**Crystals of two elements: elastic constant C13, elastic constant C33, elastic constant C12 and minimum direct gap**

We calculated the elastic constant C13, elastic constant C33, elastic constant C12 and minimum direct gap of 9 crystals of two elements with optB88-vdW, using VASP, and the results are listed below.

| crystal | structure | C13 (GPa) | C33 (GPa) | C12 (GPa) | minimum direct gap (eV) |
|---|---|---|---|---|---|
| BN | wurtzite | 58.23 | 1015.99 | 130.8 | 8.35 |
| CO2 | rutile | 9.67 | 16.73 | 9.7 | 6.94 |
| CS2 | rutile | 5.94 | 10.69 | 6.9 | 2.73 |
| CdBr2 | R-3m | 11.47 | 26.46 | 19.1 | 2.69 |
| Se2C | rutile | 6.31 | 9.15 | 5.9 | 2.06 |
| CdI2 | R-3m | 9.23 | 23.68 | 15.7 | 2.00 |
| GaN | P-6m2 | 19.83 | 29.55 | 209.5 | 1.57 |
| GeO2 | rutile | 158.87 | 507.84 | 176.9 | 1.08 |
| SnO2 | rutile | 137.08 | 392.76 | 160.4 | 0.72 |

On the whole, a higher elastic constant C12 goes with a higher elastic constant C13 in this table. Expect some exceptions. Compare GaN with SnO2: GaN has a higher elastic constant C12 (209.5 GPa versus 160.4 GPa), and still its elastic constant C13 of 19.83 GPa is lower than the 137.08 GPa of SnO2.